Calculations with PBEsol in GPAW 26.7.0 gave the density of states near the Fermi level and defect formation energy of 10 point defects in crystals that contain magnesium, which are listed in the table.

<table>
<tr><th>crystal</th><th>crystal structure</th><th>defect</th><th>DOS within 0.4 eV of the Fermi level (states/eV per atom)</th><th>defect formation energy (eV)</th></tr>
<tr><td>MgAlMo4</td><td>C2/m</td><td>Al-on-Mg antisite, cell of 36 atoms</td><td>0.76</td><td>−1.45</td></tr>
<tr><td>Y2Mg</td><td>R32</td><td>Mg-on-Y antisite (next to 6 Mg and 6 Y), cell of 24 atoms</td><td>1.32</td><td>0.10</td></tr>
<tr><td>YMg2</td><td>P6_3/mmc</td><td>Mg-on-Y antisite, cell of 36 atoms</td><td>1.01</td><td>0.27</td></tr>
<tr><td>MgNiH2</td><td>P4/mmm</td><td>H vacancy, +1% biaxial strain in the (001) plane, cell of 31 atoms</td><td>0.18</td><td>0.27</td></tr>
<tr><td>MgIn2</td><td>I4/mmm</td><td>Mg vacancy, cell of 26 atoms</td><td>0.44</td><td>0.52</td></tr>
<tr><td>Li11Mg</td><td>P-6m2</td><td>Mg vacancy, cell of 47 atoms</td><td>0.46</td><td>0.70</td></tr>
<tr><td>MgAuSb</td><td>I-4m2</td><td>Au vacancy, −2% biaxial strain in the (001) plane, cell of 23 atoms</td><td>0.16</td><td>0.71</td></tr>
<tr><td>Mg3Cu8Pd</td><td>P-4m2</td><td>Cu vacancy (6-fold site), cell of 23 atoms</td><td>0.35</td><td>1.14</td></tr>
<tr><td>Mg2AlB6</td><td>P6/mmm</td><td>N interstitial, cell of 37 atoms</td><td>0.15</td><td>1.30</td></tr>
<tr><td>MgCu4Sn</td><td>F-43m</td><td>Sn-on-Cu antisite, cell of 24 atoms</td><td>0.23</td><td>1.44</td></tr>
</table>

At the two ends of the range of defect formation energy stood the Sn-on-Cu antisite in MgCu4Sn with 1.44 eV and the Al-on-Mg antisite in MgAlMo4 with −1.45 eV. A higher defect formation energy tended to go with a lower density of states near the Fermi level in this table. Not every pair followed it. The Mg vacancy in Li11Mg had a higher defect formation energy than the H vacancy in MgNiH2 (0.70 eV against 0.27 eV), but a density of states near the Fermi level of 0.46 states/eV per atom, which was higher than the 0.18 states/eV per atom of the H vacancy in MgNiH2. The energies listed are for neutral defects, taking the pure elements as the source and sink of exchanged atoms.